I ran MACE-MPA-0 calculations in MACE for 11 crystals that contain nickel, and the table gives the resulting shear modulus, formation energy and elastic constant C33.

| crystal | shear modulus (GPa) | formation energy (eV/atom) | C33 (GPa) |
|---|---|---|---|
| Co3NiPtRu5 (P4mm) | 130.74 | 0.1721 | 365.9 |
| Fe2Co2Ni (R3m) | 47.61 | 0.0607 | 330.1 |
| Al7Ni3WMo (P312) | 55.43 | -0.2149 | 281.6 |
| Fe2NiCu (P4/mmm) | 71.27 | 0.0461 | 260.8 |
| FeNi4Cu2Pt (P4mm) | 76.04 | -0.0365 | 256.4 |
| GaNi5P (P4/mmm) | 71.80 | -0.4231 | 248.0 |
| Al2CoNiRu (I4mm) | 43.23 | -0.2322 | 247.9 |
| Al5NiPt2Ru2 (P4mm) | 66.95 | -0.8005 | 243.7 |
| FeNiPd2 (P4/mmm) | 78.70 | -0.0674 | 208.9 |
| NiPdSn4 (P4/mmm) | 21.45 | -0.2717 | 126.7 |
| BaNi2AsP (I4mm) | 31.67 | -0.7258 | 89.5 |

There was a general tendency for a higher elastic constant C33 to go with a higher formation energy. GaNi5P and FeNiPd2 did not fit this. The elastic constant C33 of GaNi5P was higher (248.0 GPa against 208.9 GPa), but its formation energy was lower, -0.4231 eV/atom against -0.0674 eV/atom.